Table of crystals that contain boron with elastic constant C13, formation energy and elastic constant C33

The numbers below are calculated, not measured: elastic constant C13, formation energy and elastic constant C33 for 9 crystals that contain boron, obtained with PET-OMat-S in UPET.

| crystal | structure | C13 (GPa) | formation energy (eV/atom) | C33 (GPa) |
|---|---|---|---|---|
| ScPb3B3 | R3m | 19.20 | 0.61 | 97.23 |
| LaBC | I4mm | 17.17 | 0.10 | 252.37 |
| AlGa4BN6 | P3m1 | 93.55 | -0.60 | 409.82 |
| InBSb2 | P-4m2 | 46.44 | 0.37 | 93.24 |
| DyLuIr6B4 | P6/mmm | 207.27 | -0.69 | 314.82 |
| AlIn2BAs4 | P3m1 | 38.08 | 0.01 | 140.82 |
| GaIn2BSb4 | R3m | 27.05 | 0.19 | 98.12 |
| CoPdB2 | I-4m2 | 205.55 | -0.12 | 257.01 |
| AlBSbN | R3m | 39.38 | -0.20 | 243.49 |

Looking down the columns, crystals with a higher formation energy usually show a lower elastic constant C33. For ScPb3B3 and InBSb2, the formation energy is 0.61 eV/atom and 0.37 eV/atom, and the elastic constant C33 is 97.23 GPa and 93.24 GPa. Here the crystal with the higher formation energy has the higher elastic constant C33, against the tendency. If you sort by elastic constant C33, AlGa4BN6 comes out on top with 409.82 GPa and InBSb2 at the bottom with 93.24 GPa.